## Crystals of space group R3m, band gaps

The numbers in this table are calculated, not measured: band gaps for 11 crystals of space group R3m, from r2SCAN0 runs in VASP. Structures come from an earlier relaxation with PBE+D3(BJ). For the mean atomic mass, the formula is all we need, so it isn't a result of the calculations.

| crystal | band gap (eV) | mean atomic mass (u) |
|---|---|---|
| Sb2Te2Se | 0.8 | 116 |
| Sc2Te2Se | 2.0 | 85 |
| Bi2Te2Se | 1.5 | 150 |
| AsPTe2Se | 1.2 | 88 |
| ZnCdAsI | 1.4 | 95 |
| BiSbTe3 | 0.9 | 143 |
| BiSbS3 | 1.5 | 85 |
| ZnCdAsBr | 0.7 | 83 |
| ScAsTe2Se | 0.9 | 91 |
| BiSbTe2Se | 1.0 | 133 |
| ZnCdAsCl | 0.5 | 72 |

Of all crystals in the table, Sc2Te2Se has the largest band gap (2.0 eV) and ZnCdAsCl the smallest band gap (0.5 eV). In this table, band gap and mean atomic mass don't show any clear relation. The band gap climbs steadily down the group: ZnCdAsCl 0.5 eV, ZnCdAsBr 0.7 eV, ZnCdAsI 1.4 eV.